Listed are 11 point defects in crystals that contain arsenic with their change in volume per atom and distance to the site's neighbours, each calculated with PET-OMat-S+D3(BJ) in UPET 0.3.1.

```
crystal      crystal structure                      defect  change in volume (%)  mean distance to neighbours (Å)
Ca2AsI                    P3m1                      25% Sn                 3.275                           3.0593
GaInSbAs                  Pmm2                      25% Ge                 0.978                           2.6311
Ga3As2P                   P3m1  Ge-doped, cell of 36 atoms                 0.867                           2.4196
Al2Ga4Sb5As               P3m1  Bi-doped, cell of 48 atoms                 0.440                           2.6993
Al3As2P                   P3m1  Ti-doped, cell of 36 atoms                 0.377                           2.4673
Ga6SbAs5                    R3  Al-doped, cell of 24 atoms                -0.129                           2.4870
In3SbAsP                    Pm   S-doped, cell of 24 atoms                -0.158                           2.6700
Al4AsP3                     Pm                    4.17% Ge                -0.212                           2.3793
GaInAsP                   Pmm2  Cd-doped, cell of 32 atoms                -0.268                           2.5641
Al2In3As3P2                R3m  Ge-doped, cell of 30 atoms                -1.286                           2.4112
GaAs               zinc blende   N-doped, cell of 32 atoms                -4.158                           2.0490
```

In the table, the largest distance to the site's neighbours belongs to Ca2AsI with 25% Sn (3.0593 Å) and the smallest distance to the site's neighbours to N-doped GaAs (2.0490 Å). On the whole, the distance to the site's neighbours rises with the change in volume per atom, though not in every case. An exception is Ge-doped Ga3As2P: its change in volume per atom is larger than that of S-doped In3SbAsP (0.867 % against -0.158 %), yet its distance to the site's neighbours is smaller (2.4196 Å against 2.6700 Å).